I ran PBE+D4 calculations in the unnamed plane-wave code for 6 crystals that contain nickel, and the table below gives the density and volume per atom that came out of them. I included the mean atomic mass, though it comes from the formula alone and not from the calculations.

| crystal | structure | density (g/cm³) | mean atomic mass (u) | volume per atom (Å³) |
|---|---|---|---|---|
| NiO | rock salt | 6.8 | 37.3 | 9.14 |
| Ni2Si | Pnma | 7.5 | 48.5 | 10.67 |
| AlNi3 | Cu3Au type | 7.7 | 50.8 | 10.99 |
| AlNi | CsCl type | 6.1 | 42.8 | 11.70 |
| NiSi2 | fluorite | 4.9 | 38.3 | 12.95 |
| NiGe | Pnma | 8.2 | 65.7 | 13.36 |

The highest density belongs to NiGe and the lowest density belongs to NiSi2, with values of 8.2 g/cm³ and 4.9 g/cm³. The density and the mean atomic mass broadly go together here, so that a higher density usually comes with a higher mean atomic mass.

Not every pair fits, though. NiO has a density of 6.8 g/cm³ and AlNi one of 6.1 g/cm³, so NiO is the one with the higher density, and still its mean atomic mass of 37.3 u is lower than the 42.8 u of AlNi. Density is the mean atomic mass divided by the volume per atom, so the heavier atoms of AlNi are outweighed by the room they take up, 11.70 Å³ per atom against 9.14 Å³ for NiO. That is why AlNi ends up the less dense of the two.